Table of effective electron mass and band gap for crystals that contain potassium

I calculated the effective electron mass and band gap of 10 crystals that contain potassium with optB88-vdW, using CP2K, and collected the results in the following table. Before these calculations, all structures had been relaxed with r2SCAN. The mean atomic mass followed from the formula and was therefore not one of the calculated results. Whether each of these crystals can be made was not shown by these calculations, and a few of them exist only on paper.

```
crystal             electron mass (mₑ)  band gap (eV)  mean atomic mass (u)
Rb2KAlF6 (Fm-3m)                   0.5          6.804                    35
K3AuSi3Ge (Pmn2_1)                 0.7          0.833                    59
KHgS (C2/m)                        0.3          0.970                    91
Rb2KScF6 (Fm-3m)                   0.5          6.614                    37
Rb2KInF6 (Fm-3m)                   0.6          5.488                    44
Cs7KF8 (Fm-3m)                     0.4          5.350                    70
K6Au2Si5Ge3 (Pm)                   0.7          0.796                    62
K3Sb2Cl9 (P321)                    1.0          2.438                    49
K6Au2Si3Ge5 (Pm)                   0.8          0.635                    67
K2TaNbO6 (Cm)                      0.6          2.177                    45
```

- Rb2KAlF6 came out with the largest band gap, 6.804 eV, and K6Au2Si3Ge5 with the smallest band gap, 0.635 eV.
- I found that a larger band gap usually went together with a lower mean atomic mass.
- The trend was broken by Cs7KF8 and K3AuSi3Ge: although the band gap of Cs7KF8 (5.350 eV) was larger than that of K3AuSi3Ge (0.833 eV), its mean atomic mass (70 u) was higher than that of K3AuSi3Ge (59 u).
- KHgS and K6Au2Si5Ge3 likewise went against the tendency. In our results KHgS showed the larger band gap (0.970 eV versus 0.796 eV) together with a higher mean atomic mass (91 u versus 62 u).
- The 4 crystals that contain fluorine had a mean band gap of 6.064 eV, while the mean for the remaining crystals was 1.308 eV.